Films with (100) faces and their calculated maximum atomic spin moment and density of states near the Fermi level

We consider 8 films with (100) faces. Their maximum atomic spin moment and density of states near the Fermi level, given in the table, are results of RPBE calculations carried out in GPAW 26.7.0. All structures entered the calculations in the form obtained from an earlier relaxation with PBEsol.

```
crystal,crystal structure,film,max. spin moment of an atom (μB),DOS within 0.2 eV of the Fermi level (states/eV per atom)
Zr5Ti3Ga2(100),–,"8 Å, Ga at the surface",0.34,1.4
Ti3Nb3Se2O10(100),–,"10 Å, Se at the surface",0.52,0.5
Ti3Nb3S2O10(100),–,"10 Å, S at the surface",0.53,0.5
VO2(100),–,"11 Å, O at the surface",1.26,0.4
CoCu2(100),C2/m,6.1 Å,1.55,1.0
CoNiCu(100),–,"12 Å, Co at the surface",1.77,1.0
Zr5Ti3V2(100),–,"8 Å, V at the surface",1.84,1.2
FeCoPt(100),Imm2,6.6 Å,2.96,1.0
```

The largest maximum atomic spin moment in the table belongs to FeCoPt(100) (2.96 μB), the smallest to Zr5Ti3Ga2(100) (0.34 μB). For these crystals, knowing the maximum atomic spin moment tells us little about the density of states near the Fermi level. The 3 crystals that contain cobalt have a mean maximum atomic spin moment of 2.09 μB, the others one of 0.90 μB.